**Calculated density and mean nearest-neighbour distance of crystals of space group Pm**

Using PET-OMat-S as implemented in UPET, we computed the density and mean nearest-neighbour distance of 11 crystals of space group Pm. The table below summarizes these values. The mean atomic mass in the table is not a calculated result, but follows directly from the chemical formula.

```
crystal,density (g/cm³),mean atomic mass (u),mean nearest-neighbour distance (Å)
BaCaSb4,5.576,110.74,3.11
Sb2Te2Se,5.713,115.54,2.95
TaNbW2,15.586,160.38,2.79
BaSr7Zn4S12,3.941,58.20,2.58
ZnCd3Se3S,5.105,83.95,2.54
Ti3NiSi4,4.592,39.33,2.43
Co2Ag2SiGe3,7.716,72.45,2.41
NiRu3Si4,7.397,59.28,2.40
GaInSbN,5.742,80.08,2.19
Ga3InN4,6.174,47.50,1.99
Ga3AlN4,5.290,36.52,1.93
```

The mean nearest-neighbour distance and the mean atomic mass largely move together, so a larger mean nearest-neighbour distance mostly comes with a higher mean atomic mass. An exception is BaSr7Zn4S12: its mean nearest-neighbour distance is larger than that of GaInSbN (2.58 Å against 2.19 Å), yet its mean atomic mass is lower (58.20 u against 80.08 u). The values of the mean nearest-neighbour distance span from 1.93 Å, found for Ga3AlN4, to 3.11 Å, found for BaCaSb4.